# Calculated work function and density of states near the Fermi level for films that contain titanium

All 8 films that contain titanium in the table were run through CP2K 2026.2 with PBEsol to obtain their work function and density of states near the Fermi level. Relaxation of the structures was done separately, with r2SCAN, ahead of these runs.

| crystal | crystal structure | film | work function (eV) | DOS within 0.2 eV of the Fermi level (states/eV per atom) |
|---|---|---|---|---|
| Ti2NiIrSi2(100) | Pmn2_1 | 5.6 Å | 4.62 | 1.05 |
| TiAlCoCu(110) | Pmm2 | 8.7 Å | 4.49 | 0.99 |
| TiTaAl3Co(010) | Amm2 | 5.5 Å | 4.41 | 0.89 |
| Ti4Al5Ag(110) | P4/mmm | 8.0 Å | 4.34 | 0.89 |
| TiAl2CoNi2(010) | Amm2 | 4.0 Å | 4.50 | 0.76 |
| Zr2HfTi3N6(100) | C2/m | 4.7 Å | 3.12 | 0.54 |
| Ti2WMoC4(010) | C2/m | 4.6 Å | 4.37 | 0.45 |
| Hf2Ti2C3N(11-20) | R-3m | 6.3 Å | 3.28 | 0.40 |

The largest work function in the table belongs to Ti2NiIrSi2(100) (4.62 eV), the smallest work function to Zr2HfTi3N6(100) (3.12 eV). Set side by side, density of states near the Fermi level and work function mostly move in the same direction, a higher density of states near the Fermi level going with a larger work function. An exception is TiTaAl3Co(010) against TiAl2CoNi2(010). Its density of states near the Fermi level is higher (0.89 states/eV per atom against 0.76 states/eV per atom), yet its work function is smaller (4.41 eV against 4.50 eV). Averaged over the 4 crystals that contain aluminium, the work function is 4.44 eV. The remaining crystals average 3.85 eV.